### Volume per atom, Young's modulus and bulk modulus of crystals of space group Cm

The table lists the volume per atom, Young's modulus and bulk modulus of 17 crystals of space group Cm. We calculate all values with MACE-MPA-0 in MACE.

| crystal | volume per atom (Å³) | Young's modulus (GPa) | bulk modulus (GPa) |
|---|---|---|---|
| Fe4NiPd3B8 | 8.927 | 173.6 | 192 |
| ZrTaNbN3 | 11.235 | 405.6 | 310 |
| Zn5CoO6 | 12.380 | 108.2 | 131 |
| CoNi3Pt2 | 12.811 | 241.3 | 217 |
| CoNiPd2 | 13.364 | 182.6 | 177 |
| Co3Ni3As4P2 | 13.433 | 166.5 | 148 |
| Ba3Ti2SnO9 | 13.609 | 128.3 | 108 |
| MgZn3Cd3O7 | 14.132 | 79.5 | 104 |
| CaZnO2 | 14.555 | 83.0 | 93 |
| HfIn2GeO7 | 14.622 | 107.2 | 111 |
| WMoSbAsP2 | 17.050 | 184.4 | 145 |
| Ge7C | 20.241 | 85.6 | 71 |
| Al2Ga3AsP4 | 21.348 | 109.5 | 85 |
| Si2Ge3Pb | 24.648 | 63.1 | 54 |
| Mg5HgTeSe4S | 28.313 | 42.2 | 43 |
| Tl3AsSeS2 | 30.092 | 10.4 | 11 |
| Na4Mg4Sb3P | 31.024 | 30.6 | 26 |

As a rule, the table shows a smaller volume per atom for crystals whose bulk modulus is higher. The trend breaks for WMoSbAsP2 and Ba3Ti2SnO9. Although the bulk modulus of WMoSbAsP2 is higher (145 GPa, compared with 108 GPa for Ba3Ti2SnO9), the volume per atom of WMoSbAsP2 is larger (17.050 Å³, compared with 13.609 Å³). Likewise, CoNiPd2 does not follow the tendency when we compare it with Zn5CoO6. Its bulk modulus is higher, 177 GPa against 131 GPa, but its volume per atom is larger, 13.364 Å³ against 12.380 Å³. The largest volume per atom we find is that of Na4Mg4Sb3P, 31.024 Å³, and the smallest volume per atom is that of Fe4NiPd3B8, 8.927 Å³. The calculations leave open whether each crystal can be made. Some of them are known only on paper.